The data set covers 10 crystals that contain thorium. For each crystal it gives mean nearest-neighbour distance, formation energy and density, calculated with PBEsol using the unnamed plane-wave code.

```
crystal             mean nearest-neighbour distance (Å)  formation energy (eV/atom)  density (g/cm³)
ThLaZn4 (Pmmm)                                     2.79                      −0.289              8.3
Th3Co3SnPb2 (Amm2)                                 2.78                      −0.396             12.3
ThBi3 (Cu3Au type)                                 3.46                      −0.397             12.2
ThGa4Co (Cmcm)                                     2.54                      −0.526              9.1
ThGe2 (I4_1/amd)                                   2.71                      −0.579              9.4
ThCu2Si2 (P4/nmm)                                  2.52                      −0.598              8.5
ThErAu2 (Pmma)                                     2.99                      −0.758             13.5
Th3AlGa2Rh3 (Amm2)                                 2.76                      −0.900             10.9
ThNi2Si2 (I4/mmm)                                  2.48                      −0.910              8.7
ThSiTe (I4/mmm)                                    3.03                      −0.923              8.4
```

- The mean nearest-neighbour distance ranges from 2.48 Å for ThNi2Si2 to 3.46 Å for ThBi3.
- No clear trend links density and mean nearest-neighbour distance in these data.
- Compare Th3Co3SnPb2 with ThBi3. Their densities nearly match, at 12.3 g/cm³ and 12.2 g/cm³. Their mean nearest-neighbour distances do not, at 2.78 Å and 3.46 Å.